# Calculated maximum atomic spin moment, work function and density of states near the Fermi level of films with (100) faces that contain boron

Listed below are 11 films with (100) faces that contain boron with their maximum atomic spin moment, work function and density of states near the Fermi level. All values were computed with PBEsol using VASP 6.6.1.

| crystal | crystal structure | film | max. spin moment of an atom (μB) | work function (eV) | DOS within 0.2 eV of the Fermi level (states/eV per atom) |
|---|---|---|---|---|---|
| Mn5Fe3Os2B10(100) | – | 7 Å, Os at the surface | 2.796 | 5.08 | 0.46 |
| Ti3BSe2(100) | – | 10 Å, B at the surface | 0.228 | 5.04 | 0.73 |
| FeCoB2(100) | I-4m2 | 4.4 Å | 2.042 | 5.03 | 0.70 |
| MnCoB2(100) | Pmn2_1 | 6.0 Å | 2.829 | 5.01 | 0.50 |
| MnFeB2(100) | – | 7 Å, Fe at the surface | 2.709 | 4.84 | 0.50 |
| Co3B(100) | Pnma | 7.6 Å | 1.606 | 4.80 | 1.01 |
| Zr3MnCo2B3C3(100) | – | 10 Å, Mn at the surface | 2.888 | 4.30 | 0.51 |
| Mn2AlB2(100) | Cmmm | 5.7 Å | 2.225 | 4.29 | 0.54 |
| Zr3FeCo2B3C3(100) | – | 10 Å, Fe at the surface | 2.002 | 4.27 | 0.56 |
| PrNi2B2C(100) | I4/mmm | 3.6 Å | 1.928 | 4.09 | 1.62 |
| Fe2B(100) | I4/mcm | 7.5 Å | 2.512 | 3.76 | 0.88 |

Extremes of maximum atomic spin moment: maximum 2.888 μB (Zr3MnCo2B3C3(100)), minimum 0.228 μB (Ti3BSe2(100)). A larger maximum atomic spin moment mostly goes with a lower density of states near the Fermi level in these crystals.

An exception is Fe2B(100): its maximum atomic spin moment is larger than that of Zr3FeCo2B3C3(100) (2.512 μB against 2.002 μB), yet its density of states near the Fermi level is higher (0.88 states/eV per atom against 0.56 states/eV per atom). The tendency also fails for Zr3MnCo2B3C3(100) relative to Mn5Fe3Os2B10(100). With a larger maximum atomic spin moment (2.888 μB against 2.796 μB), Zr3MnCo2B3C3(100) has a density of states near the Fermi level of 0.51 states/eV per atom, which is higher than the 0.46 states/eV per atom of Mn5Fe3Os2B10(100). Averaged over the 5 crystals that contain manganese, the maximum atomic spin moment is 2.689 μB. The average over the others is 1.720 μB.